This table collects LDA+SOC results for the density of states near the Fermi level and Fermi velocity of 9 crystals of two elements. I performed the calculations with GPAW. The structures used here had been relaxed beforehand with PBE, a different method. Note on the mass column: these values follow from the formulas and were not computed.

<table>
<tr><th>crystal</th><th>DOS within 0.2 eV of the Fermi level (states/eV per atom)</th><th>mean Fermi velocity (×10⁵ m/s)</th><th>mean atomic mass (u)</th></tr>
<tr><td>TaCu (R-3m)</td><td>0.8</td><td>4.84</td><td>122.25</td></tr>
<tr><td>WN (WC type)</td><td>0.5</td><td>6.39</td><td>98.92</td></tr>
<tr><td>TaC (rock salt)</td><td>0.3</td><td>9.14</td><td>96.48</td></tr>
<tr><td>NbCu (R-3m)</td><td>0.9</td><td>5.25</td><td>78.23</td></tr>
<tr><td>MoP (WC type)</td><td>0.4</td><td>5.94</td><td>63.46</td></tr>
<tr><td>TiCu (R-3m)</td><td>1.2</td><td>3.25</td><td>55.71</td></tr>
<tr><td>MoN (WC type)</td><td>0.6</td><td>5.99</td><td>54.98</td></tr>
<tr><td>ZrN (rock salt)</td><td>0.3</td><td>10.02</td><td>52.62</td></tr>
<tr><td>NbC (rock salt)</td><td>0.4</td><td>7.93</td><td>52.46</td></tr>
</table>

In general, the Fermi velocity is lower where the density of states near the Fermi level is higher, although the trend is not strict. An exception: WN has a higher density of states near the Fermi level than MoP (0.5 states/eV per atom against 0.4 states/eV per atom), yet its Fermi velocity of 6.39 ×10⁵ m/s is higher than the 5.94 ×10⁵ m/s of MoP. Averaged over the 3 crystals that contain copper, the density of states near the Fermi level is 1.0 states/eV per atom. The remaining crystals average 0.4 states/eV per atom.